## Elastic constant C13, maximum zone-centre phonon frequency without LO shift and minimum optical phonon frequency for a set of crystals that contain nitrogen

This table gives calculated elastic constant C13, maximum zone-centre phonon frequency without LO shift and minimum optical phonon frequency for 6 crystals that contain nitrogen. The method is SevenNet-0+D3(BJ), and the calculations were done in SevenNet. Unlike the other columns, the mean atomic mass needs no calculation. The formula fixes it.

| crystal | C13 (GPa) | max. phonon at Γ, no LO shift (cm⁻¹) | mean atomic mass (u) | min. optical phonon at Γ (cm⁻¹) |
|---|---|---|---|---|
| ScGa6InN8 (R-3m) | 113.7 | 655.52 | 43.14 | 42.2 |
| Sn3N4 (P6_3/m) | 69.2 | 726.80 | 58.88 | 56.0 |
| Y2ScInN4 (R3m) | 100.9 | 547.09 | 49.20 | 90.3 |
| ScInN2 (I4_1/amd) | 125.4 | 459.88 | 46.95 | 129.8 |
| Ti2N2O (I4/mmm) | 131.1 | 651.35 | 27.95 | 158.2 |
| YScN2 (P4/mmm) | 124.3 | 506.86 | 40.47 | 190.2 |

The mean atomic mass mostly runs against the elastic constant C13. A higher elastic constant C13 usually comes with a lower mean atomic mass. Not every crystal fits. ScInN2 has the higher elastic constant C13 (125.4 GPa, against 113.7 GPa for ScGa6InN8) but the higher mean atomic mass (46.95 u, against 43.14 u). The elastic constant C13 ranges from 69.2 GPa for Sn3N4 to 131.1 GPa for Ti2N2O.